# Computed values for films with (10-10) faces: work function and density of states near the Fermi level

For 16 films with (10-10) faces I ran PBE calculations in CP2K. The table shows the resulting work function and density of states near the Fermi level. For the structures I used PBEsol relaxations done in advance, with a different method from the one used here.

```
crystal          crystal structure                     film  work function (eV)  DOS within 0.2 eV of the Fermi level (states/eV per atom)
AuPd(10-10)                   R-3m                    4.1 Å               5.342                                                      1.040
Ru2B3(10-10)              P6_3/mmc                   10.0 Å               5.102                                                      0.334
CoNi2Si6(10-10)              P-3m1                    9.8 Å               4.761                                                      0.327
Ta2WN3(10-10)                P-62m                    8.9 Å               4.691                                                      0.442
NiRu(10-10)                   R-3m                    3.7 Å               4.681                                                      2.015
AlNi(10-10)                   R-3m                    6.2 Å               4.435                                                      0.612
TaMoN2(10-10)                P-3m1                    9.9 Å               4.279                                                      0.409
PtPb(10-10)              NiAs type                   11.2 Å               4.034                                                      0.456
LiSc5Al3(10-10)                  –  13 Å, Li at the surface               3.895                                                      1.121
HfN(10-10)               NiAs type                   10.8 Å               3.704                                                      0.374
Ti4Al2CN(10-10)              P-3m1                    7.8 Å               3.651                                                      0.721
Hf2TiC3(10-10)               P-3m1                   11.1 Å               3.555                                                      0.448
ZrRuP(10-10)                 P-62m                   22.2 Å               3.554                                                      0.628
HfWN2(10-10)                 P-3m1                    7.6 Å               3.397                                                      0.281
ZrN(10-10)                       –   8 Å, Zr at the surface               3.255                                                      0.374
SrCaLi4(10-10)                   –  11 Å, Sr at the surface               2.489                                                      0.723
```

I get the largest work function for AuPd(10-10), 5.342 eV, and the smallest work function for SrCaLi4(10-10), 2.489 eV. I can't see any clear relation between the density of states near the Fermi level and the work function in this table. The 3 crystals that contain nickel have a mean work function of 4.626 eV, the others one of 3.919 eV. The density of states near the Fermi level of Ti4Al2CN(10-10) (0.721 states/eV per atom) is very close to that of SrCaLi4(10-10) (0.723 states/eV per atom). Their work function is not: I get 3.651 eV and 2.489 eV.